### Computed lattice parameter a, transverse speed of sound and Young's modulus for crystals of space group P-43m

This table lists the lattice parameter a, transverse speed of sound and Young's modulus of 12 crystals of space group P-43m, calculated with PET-OMat-S+D3(BJ) in UPET.

| crystal | a (Å) | transverse speed of sound (km/s) | Young's modulus (GPa) |
|---|---|---|---|
| Mg4Te3Se | 6.288 | 1.7 | 30.11 |
| Al4As3P | 5.613 | 3.5 | 104.11 |
| GaAl3As4 | 5.673 | 3.1 | 100.37 |
| Zn4TeSe3 | 5.771 | 2.2 | 67.75 |
| In4Sb3P | 6.386 | 1.9 | 52.66 |
| Cd4Te3Se | 6.425 | 1.4 | 32.83 |
| Al3InN4 | 4.527 | 4.7 | 251.45 |
| Al4AsP3 | 5.504 | 4.1 | 114.71 |
| Mg3PbSe4 | 6.143 | 0.8 | 7.43 |
| SiSn3C4 | 4.865 | 4.0 | 246.98 |
| Ga3InSb4 | 6.235 | 2.1 | 63.37 |
| GaIn3Sb4 | 6.443 | 1.8 | 49.03 |

Among these, Al3InN4 has the highest Young's modulus (251.45 GPa) and Mg3PbSe4 has the lowest Young's modulus (7.43 GPa). Crystals with a higher transverse speed of sound tend to have a higher Young's modulus as well. Compare Mg4Te3Se with Cd4Te3Se. Although the transverse speed of sound of Mg4Te3Se is higher (1.7 km/s against 1.4 km/s), its Young's modulus is lower, at 30.11 GPa against 32.83 GPa. For the 4 crystals that contain selenium, the mean Young's modulus comes to 34.53 GPa. The remaining crystals average 122.83 GPa.